# Density of states near the Fermi level, mean nearest-neighbour distance and maximum atomic spin moment of films that contain palladium

The table below lists 11 films that contain palladium with their density of states near the Fermi level, mean nearest-neighbour distance and maximum atomic spin moment. All values were calculated with PBE in VASP.

| crystal | crystal structure | film | DOS within 0.2 eV of the Fermi level (states/eV per atom) | mean nearest-neighbour distance (Å) | max. spin moment of an atom (μB) |
|---|---|---|---|---|---|
| NiPd(001) | Pmmn | 5.4 Å | 1.813 | 2.516 | 0.90 |
| Fe2PdPt(110) | P4/mmm | 7.7 Å | 0.995 | 2.619 | 3.14 |
| FePd(11-20) | R-3m | 8.2 Å | 0.891 | 2.560 | 3.06 |
| Ni3Pd2(110) | I4/mmm | 3.8 Å | 1.698 | 2.412 | 0.83 |
| Ni5Pd(100) | C2/m | 18.6 Å | 1.764 | 2.491 | 0.77 |
| CoNiPd(11-20) | P3m1 | 5.3 Å | 1.251 | 2.419 | 2.00 |
| Co3Ni3Pd2(111) | – | 8 Å, Co at the surface | 1.300 | 2.486 | 1.90 |
| Fe3Pd2Pt(110) | P4/mmm | 5.8 Å | 0.953 | 2.628 | 3.19 |
| CoPd(10-10) | R-3m | 4.6 Å | 1.294 | 2.455 | 2.02 |
| Fe2Ni2Pd(001) | – | 13 Å, Pd at the surface | 0.926 | 2.490 | 2.86 |
| Co2Pd(10-10) | CdI2 type | 6.8 Å | 1.126 | 2.427 | 1.97 |

Looking at the density of states near the Fermi level column, the values range from 0.891 states/eV per atom for FePd(11-20) up to 1.813 states/eV per atom for NiPd(001). On the whole, a larger maximum atomic spin moment tends to come with a lower density of states near the Fermi level. Fe2PdPt(110) and Fe2Ni2Pd(001) go against this tendency. With a maximum atomic spin moment of 3.14 μB, Fe2PdPt(110) is above Fe2Ni2Pd(001) (2.86 μB), while the density of states near the Fermi level of Fe2PdPt(110), 0.995 states/eV per atom, is higher than that of Fe2Ni2Pd(001), 0.926 states/eV per atom. Fe3Pd2Pt(110) and FePd(11-20) form a further exception: Fe3Pd2Pt(110) has the larger maximum atomic spin moment of the two (3.19 μB against 3.06 μB), but its density of states near the Fermi level is higher than that of FePd(11-20) (0.953 states/eV per atom against 0.891 states/eV per atom). Among the entries, 4 crystals contain iron. Their density of states near the Fermi level averages 0.941 states/eV per atom, and that of the other crystals 1.464 states/eV per atom.